### Table of maximum atomic spin moment and density of states near the Fermi level for films with (110) faces

For 19 films with (110) faces, the maximum atomic spin moment and density of states near the Fermi level were calculated with PBEsol in GPAW. The results follow.

| crystal | crystal structure | film | max. spin moment of an atom (μB) | DOS within 0.2 eV of the Fermi level (states/eV per atom) |
|---|---|---|---|---|
| AlFe(110) | CsCl type | 8.3 Å | 1.9 | 0.936 |
| MnFeNi2(110) | Pmmm | 4.0 Å | 3.4 | 0.978 |
| Fe3Ni(110) | Fm-3m | 4.0 Å | 2.8 | 1.036 |
| Ni(110) | – | 7 Å, Ni at the surface | 0.8 | 1.746 |
| CoNi(110) | P4/mmm | 6.9 Å | 1.9 | 1.300 |
| TiAg2Au(110) | P4/mmm | 9.5 Å | 0.8 | 0.719 |
| Fe2CoNi(110) | Pmmm | 4.0 Å | 2.7 | 1.008 |
| CoSi(110) | CsCl type | 7.8 Å | 0.2 | 0.675 |
| FeNi5(110) | Pmmm | 8.0 Å | 2.8 | 1.227 |
| HfTiCrN3(110) | I4mm | 6.5 Å | 2.6 | 0.278 |
| FeNi(110) | – | 10 Å, Fe at the surface | 2.9 | 0.866 |
| MnGa(110) | P4/mmm | 9.4 Å | 2.9 | 0.708 |
| NiRh2(110) | – | 8 Å, Ni at the surface | 0.7 | 1.694 |
| NiCu(110) | P4/nmm | 3.5 Å | 0.6 | 1.391 |
| CoPt(110) | – | 8 Å, Co at the surface | 2.0 | 1.471 |
| TiGaCo2(110) | – | 8 Å, Ga at the surface | 0.4 | 0.825 |
| MnCo2Ge(110) | Heusler | 4.0 Å | 3.2 | 1.089 |
| Fe3Pd(110) | Fm-3m | 8.3 Å | 2.9 | 0.963 |
| Al6Co5Ni4Cu5(110) | – | 10 Å, Ni at the surface | 1.4 | 0.866 |

The maximum atomic spin moment ranges from 0.2 μB for CoSi(110) to 3.4 μB for MnFeNi2(110). No clear relation between density of states near the Fermi level and maximum atomic spin moment is apparent in this table.